A table of tellurium interstitials in crystals that contain tellurium with their gap between filled and empty levels and defect formation energy

For 13 tellurium interstitials in crystals that contain tellurium, the gap between filled and empty levels and defect formation energy were calculated with PBEsol, using VASP, and are collected in the table that follows.

```
crystal     crystal structure                                                                      defect  gap between filled and empty levels (eV)  defect formation energy (eV)
KLiTe                  P4/nmm  Te interstitial, +1.5% biaxial strain in the (001) plane, cell of 25 atoms                                      1.54                         1.481
ZnBeTeSe                 Pmm2                                           Te interstitial, cell of 33 atoms                                      1.36                         2.696
MgCdTe2                 P-4m2                                           Te interstitial, cell of 33 atoms                                      1.27                         1.354
Zn2BeHgTe4                 Pm                                           Te interstitial, cell of 33 atoms                                      0.81                         1.429
Cd5Te4Se                  R3m                                           Te interstitial, cell of 31 atoms                                      0.57                         1.361
LiGaTe2                 P-4m2                                           Te interstitial, cell of 33 atoms                                      0.54                         1.056
ZnHgTeSe                  R3m                                           Te interstitial, cell of 29 atoms                                      0.43                         1.897
Sr2Li2TeC              Pmn2_1                                           Te interstitial, cell of 25 atoms                                      0.38                        −0.806
Cd2TeS                    R3m                                           Te interstitial, cell of 29 atoms                                      0.37                         1.560
Al2TeC                    R3m                                           Te interstitial, cell of 29 atoms                                      0.06                         1.151
SnPb4TeSe4                R3m                                           Te interstitial, cell of 31 atoms                                      0.03                         2.272
SrRuTeO6                 P312                                           Te interstitial, cell of 28 atoms                                      0.00                         3.387
ZnHg2Te2Se               Imm2                                           Te interstitial, cell of 31 atoms                                      0.00                         1.132
```

For these crystals, knowing the gap between filled and empty levels tells us little about the defect formation energy. The 3 crystals that contain lithium have a mean defect formation energy of 0.577 eV, the others one of 1.824 eV. The defect energies are for neutral defects, with atoms exchanged with the pure elements.